Films that contain iridium compared by work function and density of states near the Fermi level

Using VASP 6.6.1 and PBE, I worked out the work function and density of states near the Fermi level of 11 films that contain iridium. The results are gathered in the table. I used crystal structures that had already been relaxed with PBEsol.

\begin{tabular}{lrrrr}
\hline
crystal & crystal structure & film & work function (eV) & DOS within 0.2 eV of the Fermi level (states/eV per atom) \\
\hline
LiBeCuIr(110) & F-43m & 9.8 Å & 3.685 & 0.3 \\
ScIr3(111) & – & 9 Å, Sc at the surface & 4.521 & 1.0 \\
CuIr(11-20) & WC type & 8.0 Å & 4.585 & 1.1 \\
Ir2SnO6(001) & – & 10 Å, Sn at the surface & 4.669 & 0.5 \\
NiPd2IrGe2(100) & P4/nmm & 7.4 Å & 4.690 & 0.5 \\
IrSi(001) & Pnma & 12.5 Å & 4.793 & 0.5 \\
Al2CoIr(110) & – & 8 Å, Al at the surface & 4.925 & 0.6 \\
NiIrSi2(110) & Pmm2 & 4.5 Å & 5.000 & 0.6 \\
AlIr(110) & – & 11 Å, Al at the surface & 5.039 & 0.3 \\
RhIr3(100) & I4/mmm & 5.7 Å & 5.304 & 1.3 \\
IrO2(100) & rutile & 11.2 Å & 6.042 & 0.8 \\
\hline
\end{tabular}

I find CuIr(11-20) and Ir2SnO6(001) close in work function (4.585 eV and 4.669 eV) but well apart in density of states near the Fermi level (1.1 states/eV per atom and 0.5 states/eV per atom). The work function tells me little about the density of states near the Fermi level here. The two do not seem to be related in any clear way.